For 17 crystals that contain yttrium I calculated the formation energy, mean nearest-neighbour distance and band gap with r2SCAN, using VASP. The results are in the table below.

```json
[
  {"crystal": "Na3YMgSe4", "structure": "P-43m", "formation energy (eV/atom)": -1.351, "mean nearest-neighbour distance (Å)": 2.726, "band gap (eV)": 2.7},
  {"crystal": "CaYPS", "structure": "P4/mmm", "formation energy (eV/atom)": -2.120, "mean nearest-neighbour distance (Å)": 2.838, "band gap (eV)": 0.2},
  {"crystal": "NaY2FeO6", "structure": "R-3", "formation energy (eV/atom)": -2.658, "mean nearest-neighbour distance (Å)": 1.962, "band gap (eV)": 1.3},
  {"crystal": "YRe2SiC", "structure": "Cmcm", "formation energy (eV/atom)": -0.561, "mean nearest-neighbour distance (Å)": 2.202, "band gap (eV)": 0.0},
  {"crystal": "Lu5YAl2N2", "structure": "I4/mmm", "formation energy (eV/atom)": -1.073, "mean nearest-neighbour distance (Å)": 2.508, "band gap (eV)": 0.0},
  {"crystal": "Y2TaN3O", "structure": "Immm", "formation energy (eV/atom)": -2.008, "mean nearest-neighbour distance (Å)": 2.064, "band gap (eV)": 0.6},
  {"crystal": "YSc4N5", "structure": "C2/m", "formation energy (eV/atom)": -2.141, "mean nearest-neighbour distance (Å)": 2.236, "band gap (eV)": 0.4},
  {"crystal": "YMgAg", "structure": "P6_3/mmc", "formation energy (eV/atom)": -0.206, "mean nearest-neighbour distance (Å)": 2.983, "band gap (eV)": 0.0},
  {"crystal": "Y2Te2S", "structure": "P-6m2", "formation energy (eV/atom)": -1.760, "mean nearest-neighbour distance (Å)": 2.905, "band gap (eV)": 1.1},
  {"crystal": "Y3ScO6", "structure": "Cmc2_1", "formation energy (eV/atom)": -3.865, "mean nearest-neighbour distance (Å)": 2.135, "band gap (eV)": 4.3},
  {"crystal": "YHO2", "structure": "P2_1/m", "formation energy (eV/atom)": -2.909, "mean nearest-neighbour distance (Å)": 1.616, "band gap (eV)": 4.7},
  {"crystal": "YAl5N6", "structure": "C2/m", "formation energy (eV/atom)": -1.398, "mean nearest-neighbour distance (Å)": 2.033, "band gap (eV)": 2.4},
  {"crystal": "YTaGe2", "structure": "Pmc2_1", "formation energy (eV/atom)": -0.433, "mean nearest-neighbour distance (Å)": 2.690, "band gap (eV)": 0.0},
  {"crystal": "YSc2AlO6", "structure": "P-6m2", "formation energy (eV/atom)": -3.536, "mean nearest-neighbour distance (Å)": 2.019, "band gap (eV)": 4.0},
  {"crystal": "YAl3Te4", "structure": "I422", "formation energy (eV/atom)": -0.419, "mean nearest-neighbour distance (Å)": 2.828, "band gap (eV)": 0.0},
  {"crystal": "YTi2AgO6", "structure": "Pmn2_1", "formation energy (eV/atom)": -3.025, "mean nearest-neighbour distance (Å)": 1.993, "band gap (eV)": 1.7},
  {"crystal": "YTaO4", "structure": "P2_1", "formation energy (eV/atom)": -3.517, "mean nearest-neighbour distance (Å)": 2.039, "band gap (eV)": 3.6}
]
```

Of all entries, YMgAg has the highest formation energy, at -0.206 eV/atom, and Y3ScO6 has the lowest, at -3.865 eV/atom. As a rule, the larger the band gap, the lower the formation energy, although the trend is not strict. One case against the trend: for Na3YMgSe4 the band gap is 2.7 eV and the formation energy is -1.351 eV/atom, for YSc4N5 the band gap is 0.4 eV and the formation energy is -2.141 eV/atom. The larger band gap here comes with the higher formation energy.